### Change in volume per atom and distance to the site's neighbours across niobium-doped crystals that contain sulfur, calculated values

This memo covers 8 niobium-doped crystals that contain sulfur. For each one the table gives the change in volume per atom and distance to the site's neighbours, calculated with r2SCAN+D3(BJ) in VASP 6.6.1.

```
crystal	crystal structure	defect	change in volume (%)	mean distance to neighbours (Å)
TiMoSeS3	P3m1	Nb-doped, cell of 24 atoms	0.2	2.491
TaMoSe2S2	P-6m2	Nb-doped, cell of 24 atoms	0.0	2.468
W3MoS8	Pmm2	Nb-doped, cell of 24 atoms	0.4	2.436
Sn3Se4S2	P3m1	Nb-doped, cell of 36 atoms	-0.4	2.565
WMoS4	P-6m2	Nb-doped, cell of 24 atoms	0.4	2.436
TiMoS4	P-6m2	Nb-doped, cell of 24 atoms	0.3	2.433
TaS2	R-3m	Nb-doped, cell of 24 atoms	0.0	2.477
Mo2TeS3	P3m1	Nb-doped, cell of 24 atoms	0.3	2.456
```

I see a tendency for the distance to the site's neighbours to run against the change in volume per atom: where the change in volume per atom is larger, the distance to the site's neighbours is mostly smaller. I find that Nb-doped TiMoSeS3 and Nb-doped TaMoSe2S2 break the tendency. Nb-doped TiMoSeS3 has the larger change in volume per atom (0.2 % to 0.0 %), while its distance to the site's neighbours, 2.491 Å, is larger than that of Nb-doped TaMoSe2S2, 2.468 Å. Taking only the 3 crystals that contain selenium, I get a mean distance to the site's neighbours of 2.508 Å, compared with 2.448 Å for all other entries. Of all entries, Nb-doped Sn3Se4S2 shows the largest distance to the site's neighbours (2.565 Å), while Nb-doped TiMoS4 shows the smallest distance to the site's neighbours (2.433 Å).